Each row gives mean nearest-neighbour distance and elastic constant C44 for one of 11 crystals of space group P4/mmm. The numbers were calculated with PBEsol, using VASP.

| crystal | mean nearest-neighbour distance (Å) | C44 (GPa) |
|---|---|---|
| K4HI3 | 3.22 | 4 |
| Ta3In | 2.85 | 104 |
| NbAl2Ir | 2.75 | 114 |
| TaVW2 | 2.72 | 74 |
| Al2CoPt | 2.52 | 115 |
| Al5Ni4Pt | 2.50 | 116 |
| HfTaB2 | 2.33 | 103 |
| Sc5InN6 | 2.22 | 150 |
| ZrAlC2 | 2.21 | 88 |
| NaLaZr2O6 | 2.21 | 56 |
| Ba2TaVO6 | 2.15 | 107 |

Of all entries, K4HI3 has the largest mean nearest-neighbour distance, 3.22 Å. Ba2TaVO6 has the smallest one, 2.15 Å. In these crystals, mean nearest-neighbour distance and elastic constant C44 do not appear to be related in any clear way. Compare Sc5InN6 and ZrAlC2. The mean nearest-neighbour distance is almost equal (2.22 Å and 2.21 Å). The elastic constant C44 is clearly different (150 GPa and 88 GPa).